Below are Young's moduli of 8 crystals of space group R3 that contain arsenic. They come from PET-OMAD-S calculations run in UPET. The mean atomic mass comes directly from the formula, not from the calculations.

| crystal | Young's modulus (GPa) | mean atomic mass (u) |
|---|---|---|
| AlGa7Sb2As6 | 81.6 | 75.5 |
| Ga7Sb3AsP3 | 90.7 | 72.9 |
| Al5InAsP5 | 97.5 | 40.0 |
| Pt4As7N | 181.5 | 109.9 |
| AlGa7As6N2 | 115.5 | 62.0 |
| Al6SbAs4P | 89.0 | 51.2 |
| Ga6SbAs4P | 90.3 | 72.6 |
| Ga7Sb3As4 | 84.9 | 82.4 |

Pt4As7N has the highest Young's modulus in the table, at 181.5 GPa. AlGa7Sb2As6 has the lowest, at 81.6 GPa. The Young's modulus and the mean atomic mass show no clear relation in this table. For the 5 crystals that contain antimony, the mean Young's modulus is 87.3 GPa. For the rest it is 131.5 GPa.